For 14 point defects in crystals that contain nitrogen, the table gives the defect formation energy, maximum shift of a host atom and outward shift of the neighbours, as calculated with MACE-MPA-0+D3(BJ) in MACE.

```
crystal    crystal structure                                                                  defect  defect formation energy (eV)  max. shift of a host atom (Å)  mean outward shift of neighbours (Å)
SiGeN2O                   Cc                                     Si-on-Ge antisite, cell of 30 atoms                        −2.699                           0.19                                  −0.1
B4PN3                  P-43m                                             P vacancy, cell of 63 atoms                         0.682                           0.18                                   0.2
YScAlN3                 P3m1                                      Y-on-Sc antisite, cell of 24 atoms                         0.954                           0.08                                   0.1
LiH2N                    I-4                              Li vacancy (4-fold site), cell of 31 atoms                         2.236                           0.41                                   0.1
ScAlN2                P4/mmm                     N vacancy (next to 4 Al and 2 Sc), cell of 31 atoms                         2.239                           0.21                                   0.1
SiGe4SnN8                R3m               N vacancy (next to 2 Ge, 1 Si and 1 Sn), cell of 27 atoms                         2.615                           0.40                                   0.0
ZnGeN2                   R3m  Zn vacancy, −0.8% biaxial strain in the (0001) plane, cell of 27 atoms                         3.892                           0.08                                   0.0
YAl2GaN4                P3m1                     N vacancy (next to 3 Al and 1 Ga), cell of 31 atoms                         4.478                           0.33                                  −0.1
Ga6PN5                    Cm                              Ga vacancy (site 2 of 6), cell of 23 atoms                         4.752                           0.42                                   0.2
YGaIn2N4                  Cm                                            Ga vacancy, cell of 31 atoms                         4.755                           0.89                                   0.3
InN                 wurtzite                                            In vacancy, cell of 35 atoms                         4.805                           0.14                                   0.1
LaSc3N4                 Cmmm                                            La vacancy, cell of 31 atoms                         6.006                           0.14                                   0.1
Si2GeN4                   Pm                              Ge vacancy (site 2 of 2), cell of 41 atoms                         9.219                           0.24                                   0.0
Zr3Hf3N8                Imm2                              Zr vacancy (6-fold site), cell of 27 atoms                         9.684                           0.20                                   0.1
```

- The Zr vacancy in Zr3Hf3N8 has the highest defect formation energy in the table, 9.684 eV, and the Si-on-Ge antisite in SiGeN2O the lowest, −2.699 eV.
- In this table, defect formation energy and maximum shift of a host atom show no clear relation.
- The Ga vacancy in YGaIn2N4 and the In vacancy in InN have nearly the same defect formation energy (4.755 eV and 4.805 eV) but clearly different maximum shifts of a host atom: 0.89 Å and 0.14 Å.

All defects are taken as neutral. The energies refer to exchange of atoms with the pure elements.